**Notes on densities of states near the Fermi level in crystals that contain barium**

Calculated densities of states near the Fermi level for 11 crystals that contain barium (PBEsol, GPAW). The mean atomic mass needs no calculation beyond the formula.

\begin{tabular}{lrrr}
\hline
crystal & structure & DOS within 0.2 eV of the Fermi level (states/eV per atom) & mean atomic mass (u) \\
\hline
BaSrTi2S6 & P-6m2 & 0.24 & 51.30 \\
Ba2VPN4 & P4mm & 0.27 & 51.58 \\
Ba2CeMoO6 & P4/mmm & 0.32 & 60.67 \\
BaZrN2 & R-3m & 0.18 & 64.14 \\
Ba2BiSbO6 & P4/mmm & 0.15 & 70.14 \\
Ba2VBiN4 & P4mm & 0.16 & 73.83 \\
Ba2TaOsO6 & P4/mmm & 0.38 & 74.18 \\
BaFeCoAs2 & I-4m2 & 0.55 & 80.39 \\
Ba2ZrTiTe6 & P-3m1 & 0.45 & 117.94 \\
BaInSb & I4\_1md & 0.51 & 124.64 \\
Ba2Bi3 & Immm & 0.45 & 180.32 \\
\hline
\end{tabular}

Range of density of states near the Fermi level: from 0.15 states/eV per atom for Ba2BiSbO6 up to 0.55 states/eV per atom for BaFeCoAs2. In crystals whose density of states near the Fermi level is higher, the mean atomic mass is mostly higher. Compare BaSrTi2S6 with Ba2BiSbO6: BaSrTi2S6 has the higher density of states near the Fermi level (0.24 states/eV per atom against 0.15 states/eV per atom) but the lower mean atomic mass (51.30 u against 70.14 u). Mean density of states near the Fermi level: 0.20 states/eV per atom for the 3 crystals that contain nitrogen, 0.38 states/eV per atom for the rest.